For 10 point defects in crystals that contain indium, the maximum shift of a host atom, outward shift of the neighbours and defect formation energy were calculated with PBE, using GPAW 26.7.0, and are collected in the table.

| crystal | crystal structure | defect | max. shift of a host atom (Å) | mean outward shift of neighbours (Å) | defect formation energy (eV) |
|---|---|---|---|---|---|
| Al3InP4 | Amm2 | Al vacancy (site 2 of 2), cell of 31 atoms | 0.19 | 0.044 | 5.01 |
| Y2ScInN4 | I-4m2 | N vacancy (next to 2 In, 1 Sc and 3 Y), cell of 31 atoms | 0.15 | 0.033 | 1.88 |
| Ga2InAu2 | P6_3/mmc | Au-on-In antisite, cell of 30 atoms | 0.05 | 0.002 | 0.65 |
| Ga5In2As7 | Cm | As vacancy (site 7 of 7), cell of 27 atoms | 0.54 | -0.019 | 3.03 |
| LiInTe2 | P3m1 | Li-on-In antisite, cell of 36 atoms | 0.27 | -0.047 | 0.41 |
| Al3InAs4 | Amm2 | As vacancy (next to 4 Al), cell of 31 atoms | 0.15 | -0.123 | 4.28 |
| AlGaInAs3 | P3m1 | Al-on-In antisite, cell of 24 atoms | 0.16 | -0.131 | -0.59 |
| AlGaIn2As4 | Pmm2 | Al vacancy, cell of 31 atoms | 0.23 | -0.208 | 3.65 |
| Ga2InSb3 | P3m1 | Sb vacancy (next to 1 Ga and 3 In), cell of 23 atoms | 0.49 | -0.265 | 1.87 |
| GaInSb2 | R3m | Ga vacancy, cell of 27 atoms | 0.71 | -0.289 | 2.34 |

Within this set, the defect formation energy and the outward shift of the neighbours vary without a clear connection. Although the defect formation energy is almost equal for the N vacancy in Y2ScInN4 (1.88 eV) and the Sb vacancy in Ga2InSb3 (1.87 eV), the outward shift of the neighbours differs clearly, at 0.033 Å against -0.265 Å. All defects are taken as neutral. Their energies refer to atoms exchanged with the pure elements.